## Computed effective hole mass, band gap and effective electron mass for crystals of four elements

For this sheet I ran revTPSS calculations in VASP on 8 crystals of four elements. The table gives the resulting effective hole mass, band gap and effective electron mass. The structures used here had already been relaxed with PBE. The mean atomic mass is not a result of my calculations. It follows directly from the formula.

```
crystal     structure  mean atomic mass (u)  hole mass (mₑ)  band gap (eV)  electron mass (mₑ)
Li2V3MnO8         R3m                    25            2.58            0.4                1.89
YAl2BN4          P3m1                    26            0.67            1.8                0.34
Al2InBN4         P3m1                    29            0.63            1.0                0.27
Li2GeTeO6          R3                    31            2.01            1.9                0.51
Li2ZrTeO6          R3                    33            2.58            3.0                0.77
AlGaBP3        C222_1                    33            0.32            1.2                0.33
LiAgBrCl       P4/mmm                    58            0.58            1.2                0.28
Al2GaInSb4         P1                    91            0.09            0.4                0.04
```

Averaged over the 3 crystals that contain oxygen, the effective hole mass is 2.39 mₑ. The remaining crystals average 0.46 mₑ. In most cases, the crystal with the larger effective hole mass also has the larger effective electron mass. Not every pair follows this. For Al2InBN4 the effective hole mass is 0.63 mₑ and for AlGaBP3 it is 0.32 mₑ, so Al2InBN4 has the larger effective hole mass, yet the effective electron mass of Al2InBN4, 0.27 mₑ, is smaller than that of AlGaBP3, 0.33 mₑ.